I computed the effective electron mass, effective hole mass and minimum direct gap of 15 crystals of three elements at the PBE+D3 level with VASP, and the table below summarizes the values. The crystal structures had been relaxed with PBEsol before these calculations. Unlike the other columns, the mean atomic mass was not calculated but obtained from the formula.

| crystal | structure | electron mass (mₑ) | mean atomic mass (u) | hole mass (mₑ) | minimum direct gap (eV) |
|---|---|---|---|---|---|
| BaCaF4 | R-3m | 0.51 | 42.23 | 3.528 | 6.8 |
| K2Na3Cl5 | I4/mmm | 0.43 | 32.44 | 2.183 | 5.0 |
| LaAlO3 | Imma | 0.67 | 42.78 | 1.560 | 3.9 |
| Rb4HCl3 | P4/mmm | 0.51 | 56.15 | 1.931 | 3.6 |
| ZnSiN2 | R-3m | 0.43 | 30.37 | 0.675 | 2.9 |
| AlGa5N6 | P3m1 | 0.20 | 38.30 | 0.538 | 2.2 |
| AlInS3 | R3c | 0.15 | 47.60 | 0.672 | 1.8 |
| Sr3SbCl3 | Pm-3m | 0.41 | 70.14 | 0.330 | 1.6 |
| Zn2SeS | R3m | 0.14 | 60.45 | 0.294 | 1.6 |
| Sr3AsCl3 | Pm-3m | 0.41 | 63.45 | 0.366 | 1.5 |
| Sr3PCl3 | Pm-3m | 0.42 | 57.17 | 0.405 | 1.5 |
| CsPbI3 | I4/mcm | 0.18 | 144.16 | 0.198 | 1.4 |
| Ge3SnO8 | Cmmm | 0.21 | 38.72 | 1.357 | 1.2 |
| Sr3NCl3 | Pm-3m | 0.43 | 54.75 | 0.540 | 1.1 |
| SnPI | Cm | 0.23 | 92.19 | 0.629 | 0.6 |

The effective electron mass ranges from 0.14 mₑ for Zn2SeS to 0.67 mₑ for LaAlO3. In general, the effective electron mass is larger where the effective hole mass is larger, though not in every case. This does not hold for AlInS3 and Sr3SbCl3. Although the effective hole mass of AlInS3 is larger (0.672 mₑ compared with 0.330 mₑ), its effective electron mass of 0.15 mₑ is smaller than the 0.41 mₑ of Sr3SbCl3.